**Calculated maximum shift of a host atom and density of states near the Fermi level of point defects in crystals that contain sulfur**

This table lists the maximum shift of a host atom and density of states near the Fermi level of 7 point defects in crystals that contain sulfur, calculated with PBE+D3(BJ) in the unnamed code.

| crystal | crystal structure | defect | max. shift of a host atom (Å) | DOS within 0.4 eV of the Fermi level (states/eV per atom) |
|---|---|---|---|---|
| Zr2TeS3 | P3m1 | S vacancy (site 1 of 3), cell of 23 atoms | 1.05 | 0.45 |
| NbMoS4 | P-6m2 | Mo vacancy, +3% biaxial strain in the (0001) plane, cell of 23 atoms | 0.66 | 0.55 |
| ReMo3S8 | Imm2 | Mo vacancy (site 1 of 2), cell of 23 atoms | 0.43 | 0.46 |
| Hf2Te2SeS | Cm | Se vacancy, cell of 35 atoms | 0.35 | 0.27 |
| Zr3TiSe7S | P3m1 | Se vacancy (site 1 of 7), cell of 35 atoms | 0.28 | 0.32 |
| NbWMo2S8 | Imm2 | S vacancy (site 4 of 4), cell of 23 atoms | 0.09 | 0.24 |
| NbW3S8 | Pmm2 | Li interstitial, cell of 25 atoms | 0.09 | 0.13 |

- The Mo vacancy in NbMoS4 comes out on top for density of states near the Fermi level with 0.55 states/eV per atom, while the Li interstitial in NbW3S8 sits at the bottom with 0.13 states/eV per atom.
- On the whole, a larger maximum shift of a host atom goes along with a higher density of states near the Fermi level in this table.
- The S vacancy in Zr2TeS3 doesn't follow this tendency: its maximum shift of a host atom is larger than that of the Mo vacancy in NbMoS4 (1.05 Å against 0.66 Å), yet its density of states near the Fermi level is lower (0.45 states/eV per atom against 0.55 states/eV per atom).
- The 3 crystals that contain molybdenum have a mean density of states near the Fermi level of 0.42 states/eV per atom, the others one of 0.29 states/eV per atom.